Calculated densities of states near the Fermi level of crystals with the cubic Laves structure

I computed the densities of states near the Fermi level of 12 crystals with the cubic Laves structure at the r2SCAN level with VASP, and the table below summarizes the values. Before these calculations, I relaxed all structures with PBEsol. The column with the mean atomic mass is determined by the formula of each crystal rather than by the calculations.

| crystal | DOS within 0.2 eV of the Fermi level (states/eV per atom) | mean atomic mass (u) |
|---|---|---|
| GdPt2 | 0.40 | 182 |
| NaHg2 | 0.38 | 141 |
| NaAu2 | 0.22 | 139 |
| LuRh2 | 0.55 | 127 |
| GdRh2 | 0.51 | 121 |
| SrRh2 | 1.03 | 98 |
| LuFe2 | 0.81 | 96 |
| LaNi2 | 0.56 | 85 |
| NbCo2 | 1.44 | 70 |
| YNi2 | 0.47 | 69 |
| TiCo2 | 1.29 | 55 |
| ScNi2 | 0.66 | 54 |

Of the crystals in the table, NbCo2 has the highest density of states near the Fermi level (1.44 states/eV per atom) and NaAu2 the lowest (0.22 states/eV per atom). Crystals with a higher mean atomic mass tend to have a lower density of states near the Fermi level, although the trend is not without exceptions. For SrRh2 and YNi2, the trend is reversed: SrRh2 has the higher mean atomic mass of the two (98 u and 69 u), but the density of states near the Fermi level of SrRh2 (1.03 states/eV per atom) is higher than that of YNi2 (0.47 states/eV per atom). The comparison of NbCo2 with ScNi2 gives another exception. The mean atomic mass of NbCo2, 70 u, is higher than the 54 u of ScNi2, whereas the density of states near the Fermi level of NbCo2, 1.44 states/eV per atom, is higher than the 0.66 states/eV per atom of ScNi2. The density of states near the Fermi level shows no steady trend as one element is replaced by the next member of its group (ScNi2 0.66 states/eV per atom, YNi2 0.47 states/eV per atom, LaNi2 0.56 states/eV per atom).